### Computed density and mean nearest-neighbour distance of selected crystals of space group R-3m

Calculations with SevenNet-0 in SevenNet 0.13.0 supplied the density and mean nearest-neighbour distance shown below for 9 crystals of space group R-3m. The mean atomic mass is not a calculated result but follows directly from the formula.

| crystal | density (g/cm³) | mean nearest-neighbour distance (Å) | mean atomic mass (u) |
|---|---|---|---|
| MgCN2 | 2.4 | 1.479 | 16.08 |
| Ba2Al2HgO6 | 5.4 | 1.958 | 56.84 |
| Fe2Pt3 | 17.0 | 2.452 | 139.39 |
| P2TeSe | 5.2 | 2.736 | 67.13 |
| Mg2AsBr | 3.6 | 2.771 | 50.86 |
| CuSbTe2 | 7.0 | 2.895 | 110.13 |
| K4ZnAs2 | 2.3 | 2.949 | 53.09 |
| BaCaS2 | 3.6 | 2.991 | 60.38 |
| PbBi | 10.9 | 3.517 | 208.09 |

As a rule, though not without exceptions, the crystals whose density is higher also have the higher mean atomic mass. Compared with K4ZnAs2, MgCN2 has the higher density (2.4 g/cm³ against 2.3 g/cm³) and yet the lower mean atomic mass (16.08 u against 53.09 u). The atoms of K4ZnAs2 are heavier than those of MgCN2, yet K4ZnAs2 is less dense. The explanation is the volume per atom, 38.3 Å³ for K4ZnAs2 and 11.2 Å³ for MgCN2. Density being mean atomic mass divided by volume per atom, the additional room outweighs the heavier atoms. No crystal in the table exceeds the density of Fe2Pt3, which is 17.0 g/cm³, and none falls below that of K4ZnAs2, which is 2.3 g/cm³.